We look at 10 crystals of three elements in this table. The band gaps were calculated with LDA (VWN), using FLEUR MaX-R8.1. We did not relax the structures with the same method. That step was done with r2SCAN+D3(BJ). The mean atomic mass is not a calculated result. It follows from the formula.

```
crystal            band gap (eV)  mean atomic mass (u)
ZrMoS4 (P-6m2)              0.00                  52.6
TiSn2S6 (P-31m)             0.00                  53.1
Mo2Te3Se (P2_1/m)           0.00                 108.9
Re2Te3Se (P2_1/m)           0.00                 139.0
BaPbF4 (P4/nmm)             4.02                  70.1
WMoSe4 (Pmmn)               0.86                  99.3
MoTe4Br (P-1)               0.76                 114.4
Mo2SeS3 (P2_1/m)            0.74                  61.2
SrPbF4 (P4/nmm)             4.00                  61.8
WMoS4 (P-6m2)               0.84                  68.0
```

The 6 crystals that contain molybdenum have a mean band gap of 0.53 eV. For the others the mean is 2.00 eV. In this table, the band gap and the mean atomic mass show no clear relation.